# Table of computed density and volume per atom for crystals that contain platinum

Below we give the density and volume per atom for 11 crystals that contain platinum, as calculated with PBE in the unnamed code. The mean atomic mass column reflects the composition only and is not a result of the calculations.

```
crystal               mean atomic mass (u)  density (g/cm³)  volume per atom (Å³)
NiPt3Si4 (Cmm2)                      94.53            11.10                 14.14
Fe3Pt2 (P-6m2)                      111.54            13.50                 13.72
K2Be2Pt (P4/mmm)                     58.26             3.59                 26.92
MnPt2 (CdI2 type)                   148.37            16.04                 15.36
PtSe3 (P6_3/mmc)                    108.00             7.51                 23.86
PdPt2S6 (P-3m1)                      76.55             5.46                 23.27
CaPtS3 (R-3c)                        66.27             5.62                 19.59
Ag2Pt (antifluorite)                136.94            11.05                 20.58
Pt4As (Im-3m)                       171.05            15.63                 18.17
Al2Pt (P4/mbm)                       83.01             8.21                 16.79
FePt (P6_3/mmc)                     125.46            12.30                 16.94
```

The volume per atom ranges from 13.72 Å³ for Fe3Pt2 to 26.92 Å³ for K2Be2Pt. The volume per atom and the density run in opposite directions: where the volume per atom is larger, the density is usually lower. Pt4As and NiPt3Si4 illustrate a departure: the volume per atom is 18.17 Å³ for Pt4As and 14.14 Å³ for NiPt3Si4, but the density of Pt4As (15.63 g/cm³) is higher than that of NiPt3Si4 (11.10 g/cm³). Pt4As takes up more volume per atom than NiPt3Si4 yet has the higher density. The reason is the mean atomic mass, 171.05 u for Pt4As against 94.53 u for NiPt3Si4, because density is this mass divided by the volume per atom.

As is usual for PBE, the calculated volumes are slightly too large and the densities correspondingly slightly too low.